# Calculated distance to the site's neighbours and substitution energy of point defects in crystals that contain germanium

The distance to the site's neighbours and substitution energy of 13 point defects in crystals that contain germanium were calculated with SevenNet-l3i5 by means of SevenNet. The values are reported in the table below.

| crystal | crystal structure | defect | mean distance to neighbours (Å) | substitution energy (eV) |
|---|---|---|---|---|
| Ge3N4 | I-43d | O-doped, cell of 28 atoms | 1.9794 | -1.1 |
| Ge7C | P-43m | N-doped, cell of 32 atoms | 2.0313 | -0.9 |
| ZnAg2GeTe4 | I-4 | Ga-doped, cell of 32 atoms | 2.6578 | -0.7 |
| Si3GePb3C5 | P3m1 | Bi-doped, cell of 36 atoms | 2.2602 | -0.2 |
| SiGe4Sn | P3m1 | As-doped, cell of 24 atoms | 2.6270 | 0.0 |
| Si11Ge5 | Pm | Ga-doped, cell of 32 atoms | 2.4408 | 0.1 |
| SiGe6 | R-3m | As-doped, cell of 42 atoms | 2.5186 | 0.2 |
| ZnGeAs2 | I-42d | Cd-doped, cell of 32 atoms | 2.6318 | 0.4 |
| SiGe3 | P3m1 | In-doped, cell of 32 atoms | 2.6100 | 0.6 |
| Si3Ge3N8 | Pm | Al-doped, cell of 28 atoms | 1.8594 | 1.0 |
| WSiGe | C2/m | In-doped, cell of 36 atoms | 2.7737 | 1.5 |
| Si5GeN8 | I-4 | S-doped, cell of 28 atoms | 2.1469 | 3.5 |
| GeSnO4 | Cmmm | N-doped, cell of 24 atoms | 1.9988 | 4.6 |

The values of the substitution energy extend from -1.1 eV, obtained for O-doped Ge3N4, up to 4.6 eV, obtained for N-doped GeSnO4. No clear relation between the substitution energy and the distance to the site's neighbours can be discerned in this table. All defects are taken to be neutral. Their energies are given for atoms exchanged with the pure elements.